## Crystals of space group Pm: calculated density and volume per atom

The table below lists the density and volume per atom of 7 crystals of space group Pm, calculated at the PET-OMat-S level with UPET. The mean atomic mass is not a calculated result but follows directly from the chemical formula.

| crystal | density (g/cm³) | volume per atom (Å³) | mean atomic mass (u) |
|---|---|---|---|
| Zr4As5P3 | 6.3 | 18.378 | 69 |
| AlGa2InAs4 | 4.8 | 25.161 | 73 |
| CoNi6IrSi4Ge4 | 7.9 | 13.169 | 63 |
| GaInAsP | 4.8 | 24.994 | 73 |
| Cd3Pt3Sn2 | 11.9 | 20.233 | 145 |
| GeC | 5.5 | 12.710 | 42 |
| HfNb3Si4 | 7.4 | 15.929 | 71 |

The volume per atom is largest for AlGa2InAs4 (25.161 Å³) and smallest for GeC (12.710 Å³). A higher mean atomic mass is mostly found in crystals whose volume per atom is also larger. This trend does not hold for every pair, however. Of AlGa2InAs4 and Cd3Pt3Sn2, AlGa2InAs4 has the larger volume per atom (25.161 Å³ against 20.233 Å³), yet its mean atomic mass (73 u) is lower than that of Cd3Pt3Sn2 (145 u). The 3 crystals that contain arsenic have a mean volume per atom of 22.844 Å³, while the remaining ones average 15.510 Å³.